**Calculated mean nearest-neighbour distance, band gap and surface energy for films that contain arsenic**

I used VASP 6.6.1 with PBEsol to calculate the mean nearest-neighbour distance, band gap and surface energy of the 9 films that contain arsenic in this table.

```json
[
  {"crystal": "Al2SbAs(010)", "crystal structure": "Cm", "film": "5.3 Å", "mean nearest-neighbour distance (Å)": 2.678, "band gap (eV)": 0.0, "surface energy (J/m²)": 0.4},
  {"crystal": "CuAsS(001)", "crystal structure": "Pnma", "film": "10.7 Å", "mean nearest-neighbour distance (Å)": 2.217, "band gap (eV)": 0.0, "surface energy (J/m²)": 1.1},
  {"crystal": "Ni2BiAs(11-20)", "crystal structure": "P-6m2", "film": "5.7 Å", "mean nearest-neighbour distance (Å)": 2.419, "band gap (eV)": 0.0, "surface energy (J/m²)": 1.0},
  {"crystal": "GaIn2SbAs2(010)", "crystal structure": "Cm", "film": "6.4 Å", "mean nearest-neighbour distance (Å)": 2.553, "band gap (eV)": 0.2, "surface energy (J/m²)": 0.5},
  {"crystal": "MgSnAs2(11-20)", "crystal structure": "R3m", "film": "8.6 Å", "mean nearest-neighbour distance (Å)": 2.555, "band gap (eV)": 0.6, "surface energy (J/m²)": 0.5},
  {"crystal": "AlIn5As6(010)", "crystal structure": "Cm", "film": "12.7 Å", "mean nearest-neighbour distance (Å)": 2.561, "band gap (eV)": 0.7, "surface energy (J/m²)": 0.5},
  {"crystal": "AlInAs2(11-20)", "crystal structure": "P3m1", "film": "16.6 Å", "mean nearest-neighbour distance (Å)": 2.495, "band gap (eV)": 1.0, "surface energy (J/m²)": 0.6},
  {"crystal": "Al2GaAsP2(11-20)", "crystal structure": "P3m1", "film": "7.8 Å", "mean nearest-neighbour distance (Å)": 2.354, "band gap (eV)": 1.1, "surface energy (J/m²)": 0.9},
  {"crystal": "In3SbAs2(11-20)", "crystal structure": "P3m1", "film": "4.4 Å", "mean nearest-neighbour distance (Å)": 2.628, "band gap (eV)": 1.3, "surface energy (J/m²)": 0.4}
]
```

I split the table: the 3 crystals that contain antimony average 0.4 J/m² in surface energy, the remaining ones 0.8 J/m². As a rule in this table, a higher surface energy goes together with a smaller mean nearest-neighbour distance. An exception is Ni2BiAs(11-20): its surface energy is higher than that of Al2GaAsP2(11-20) (1.0 J/m² against 0.9 J/m²), yet its mean nearest-neighbour distance is larger (2.419 Å against 2.354 Å).